Below are the band gap and electron affinity of 8 films with (110) faces. They come from HSE06 calculations in VASP 6.6.1. The crystal structures were relaxed with PBE beforehand.

| crystal | crystal structure | film | band gap (eV) | electron affinity (eV) |
|---|---|---|---|---|
| CdO(110) | zinc blende | 9.1 Å | 1.61 | 4.950 |
| Ga2BiSb(110) | I-42d | 4.5 Å | 1.34 | 3.615 |
| SiGeO4(110) | C222_1 | 15.2 Å | 5.81 | 3.784 |
| SiGe(110) | zinc blende | 15.8 Å, H-capped | 1.53 | 3.291 |
| CdTe(110) | zinc blende | 4.7 Å | 2.71 | 3.191 |
| CaSe(110) | rock salt | 6.3 Å | 1.98 | 2.541 |
| ZnGeP2(110) | I-42d | 7.8 Å | 1.38 | 4.391 |
| AlP(110) | zinc blende | 11.7 Å | 2.00 | 4.226 |

The electron affinity does not follow the band gap in any clear way here. CaSe(110) and AlP(110) have nearly the same band gap, 1.98 eV and 2.00 eV. Their electron affinities differ clearly: 2.541 eV and 4.226 eV.